Table of density of states near the Fermi level, degree of spin polarisation near the Fermi level and net spin moment per atom for crystals that contain nitrogen

Table below has 8 crystals that contain nitrogen. Columns: density of states near the Fermi level, degree of spin polarisation near the Fermi level and net spin moment per atom. All values calculated with r2SCAN in VASP 6.6.1. Relaxation was done separately, with PBE.

| crystal | DOS within 0.2 eV of the Fermi level (states/eV per atom) | degree of spin polarisation (%) | net moment per atom (μB) |
|---|---|---|---|
| Fe3CoN (R3m) | 0.829 | 50.4 | 1.8 |
| Hf4Cr2BN (P-3m1) | 0.772 | 6.8 | 0.6 |
| ZrTiCrN3 (P3m1) | 0.343 | 5.3 | 0.4 |
| CrWN2 (P3m1) | 0.288 | 48.2 | 0.5 |
| Zr2VN3 (I4/mmm) | 0.338 | 34.5 | 0.4 |
| NbMnN (I-4m2) | 0.417 | 37.4 | 1.0 |
| Mn3Fe3Sn2N2 (P-4m2) | 0.799 | 32.3 | 1.5 |
| Fe4N (P-43m) | 0.688 | 43.0 | 2.1 |

Trend: larger net spin moment per atom, higher density of states near the Fermi level. It holds for most rows, not all. Fe4N is an exception with respect to Mn3Fe3Sn2N2. Its net spin moment per atom is larger (2.1 μB against 1.5 μB), but its density of states near the Fermi level is lower (0.688 states/eV per atom against 0.799 states/eV per atom). Average density of states near the Fermi level: 0.772 states/eV per atom over the 3 crystals that contain iron, 0.432 states/eV per atom over all others. Density of states near the Fermi level runs from 0.288 states/eV per atom for CrWN2 up to 0.829 states/eV per atom for Fe3CoN.